Below are the longitudinal speed of sound, mean nearest-neighbour distance, maximum zone-centre phonon frequency without LO shift and Young's modulus of 13 crystals that contain nitrogen. The calculations used PET-OMAD-S as implemented in UPET.

```
crystal,longitudinal speed of sound (km/s),mean nearest-neighbour distance (Å),"max. phonon at Γ, no LO shift (cm⁻¹)",Young's modulus (GPa)
KTeCN (Pbcm),2.567,1.82,2046.8,17
Cu2IN (C2),4.011,2.03,739.3,35
GaIn3SbN3 (Pm),4.007,2.16,613.3,72
Pt2BrN (P-4m2),3.564,2.16,716.9,75
CaMg2BiN (P4/mmm),5.110,2.44,383.7,130
LuYGaN3 (P3m1),5.389,2.28,572.7,142
Mg3VN3 (Cmcm),7.846,1.95,840.8,171
Y3Sc4N7 (C2/m),8.329,2.27,629.8,325
YSc6GaN8 (C2),8.684,2.21,670.7,327
Hf3CN2 (P6_322),5.546,2.27,690.7,356
Ti2NbN3 (I4/mmm),8.307,2.10,593.3,368
Zr2Hf5N7 (C2/m),6.156,2.23,564.9,377
Hf2CN (P4/mmm),5.931,2.28,564.0,417
```

Of all entries, Hf2CN has the highest Young's modulus (417 GPa) and KTeCN the lowest Young's modulus (17 GPa). Crystals with a higher longitudinal speed of sound mostly have a higher Young's modulus as well. Y3Sc4N7 and Hf2CN run counter to this tendency. The longitudinal speed of sound of Y3Sc4N7 (8.329 km/s) exceeds that of Hf2CN (5.931 km/s), whereas the Young's modulus of Y3Sc4N7 (325 GPa) is lower than that of Hf2CN (417 GPa).